The table below lists the mean nearest-neighbour distance, formation energy and density of 8 crystals of space group Pmm2, as calculated with PET-MAD-S 1.6 in UPET.

```
crystal     mean nearest-neighbour distance (Å)  formation energy (eV/atom)  density (g/cm³)
TiZnCdPd                                   2.72                      -0.226             8.42
Zr3Nb3Ga2                                  2.71                      -0.264             7.56
ZrNbSiGe                                   2.66                      -0.445             6.74
ZrTi2TaSi4                                 2.60                      -0.455             6.28
ZrTi2NbSi4                                 2.59                      -0.488             5.10
ZrTi2VSi4                                  2.56                      -0.461             4.74
AlGa5As4P2                                 2.42                      -0.489             4.65
Al3BSb4                                    2.55                       0.330             4.59
```

A tendency can be seen in the table: a higher density mostly comes with a larger mean nearest-neighbour distance. Compare AlGa5As4P2 with Al3BSb4. The density is higher for AlGa5As4P2 (4.65 g/cm³, against 4.59 g/cm³), while the mean nearest-neighbour distance of AlGa5As4P2 is smaller (2.42 Å, against 2.55 Å). Along ZrTi2VSi4 2.56 Å, ZrTi2NbSi4 2.59 Å, ZrTi2TaSi4 2.60 Å, where one element descends its group, the mean nearest-neighbour distance rises steadily.